What follows is a table of 16 crystals that contain germanium. For each, the density, volume per atom and formation energy come from calculations with PBEsol, carried out in SIESTA 5.4.2.

| crystal | structure | density (g/cm³) | volume per atom (Å³) | formation energy (eV/atom) |
|---|---|---|---|---|
| HfGe3O8 | Cm | 6.0 | 11.996 | -2.08 |
| ZrGeO4 | P2/c | 5.0 | 12.561 | -2.47 |
| SiGe4SnN8 | Pm | 5.1 | 12.657 | -0.31 |
| W2MoSi5Ge | C2 | 9.1 | 13.652 | -0.35 |
| TaV3Si3Ge | Pmm2 | 7.4 | 13.757 | -0.29 |
| NiPtGe2 | P2_1/m | 11.1 | 14.863 | -0.39 |
| InNi2Au2Pd2Ge | P3m1 | 12.4 | 15.290 | 0.09 |
| Pt2SiGe | Pmc2_1 | 13.0 | 15.710 | -0.58 |
| PdPtGe2 | Pmn2_1 | 11.4 | 16.221 | -0.47 |
| Si4Ge | C2/m | 2.9 | 20.879 | 0.01 |
| Al7Si7Ge2 | P3m1 | 2.5 | 22.365 | 0.30 |
| Ge9Sn | Imm2 | 5.2 | 24.559 | 0.02 |
| SiGe2Sn | R3m | 4.8 | 25.256 | 0.08 |
| Ge3SnTe2Se2 | C2/m | 6.1 | 25.429 | -0.24 |
| Ge2Sn2Te3Se | Cm | 6.2 | 28.282 | -0.24 |
| Ba2GeTeSe2S | Pm | 5.0 | 31.285 | -1.39 |

There is no evident pattern connecting the formation energy with the density among these crystals. The highest density belongs to Pt2SiGe (13.0 g/cm³), while Al7Si7Ge2 has the lowest (2.5 g/cm³).